**Crystals of the WC type that contain phosphorus: formation energy and lattice parameter a**

We report formation energy and lattice parameter a of 10 crystals of the WC type that contain phosphorus, all computed with r2SCAN using VASP.

```
crystal  formation energy (eV/atom)  a (Å)
NbP                         -1.0958   3.33
TaP                         -1.0064   3.32
MoP                         -0.7014   3.24
WP                          -0.4135   3.24
CoP                         -0.2585   3.31
AlP                         -0.1327   3.56
InP                          0.1218   3.83
GaP                          0.1458   3.57
BiP                          0.3199   3.91
BP                           0.9833   3.02
```

Lattice parameter a and formation energy show no clear relation in this table. NbP and CoP match closely in lattice parameter a, at 3.33 Å and 3.31 Å, yet their formation energies are -1.0958 eV/atom and -0.2585 eV/atom.